Selected crystals that contain chromium and their calculated maximum atomic spin moment, density of states near the Fermi level and degree of spin polarisation near the Fermi level

The following table presents the maximum atomic spin moment, density of states near the Fermi level and degree of spin polarisation near the Fermi level of 11 crystals that contain chromium, as calculated with PBEsol using Quantum ESPRESSO. The column for mean atomic mass is derived from the composition of each crystal rather than from the calculations.

| crystal | max. spin moment of an atom (μB) | mean atomic mass (u) | DOS within 0.2 eV of the Fermi level (states/eV per atom) | degree of spin polarisation (%) |
|---|---|---|---|---|
| CrRu2WN4 (P3m1) | 1.485 | 61.75 | 0.7 | 20.71 |
| MgCrSi (C2) | 0.479 | 34.80 | 0.7 | 22.29 |
| ZrTi2CrN4 (P2/m) | 1.618 | 36.87 | 0.5 | 3.64 |
| Cr2Cu2AsP (P4mm) | 2.366 | 56.16 | 0.5 | 0.44 |
| CrTe (rock salt) | 3.656 | 89.80 | 0.5 | 75.03 |
| TaCrS4 (Cmmm) | 2.200 | 60.20 | 0.4 | 40.03 |
| Ta2CrN3 (P-6) | 1.205 | 75.99 | 0.4 | 70.56 |
| ZrTi3CrN5 (I4mm) | 2.025 | 35.69 | 0.4 | 10.47 |
| MnCrF4 (Cmmm) | 4.064 | 30.49 | 0.4 | 100.00 |
| Zr4CrN5 (Immm) | 2.235 | 48.69 | 0.3 | 2.63 |
| Ta2Nb2CrN5 (P-6m2) | 0.351 | 66.97 | 0.3 | 30.67 |

Of all the entries, MnCrF4 shows the highest degree of spin polarisation near the Fermi level (100.00 %), while Cr2Cu2AsP shows the lowest degree of spin polarisation near the Fermi level (0.44 %). The degree of spin polarisation near the Fermi level does not follow the mean atomic mass in any recognizable way across the crystals listed. The 3 crystals that contain zirconium have a mean degree of spin polarisation near the Fermi level of 5.58 %, while the remaining crystals have a mean of 44.97 %. These calculations make no statement about whether the crystals can all be obtained, and certain of them are known only as computed structures.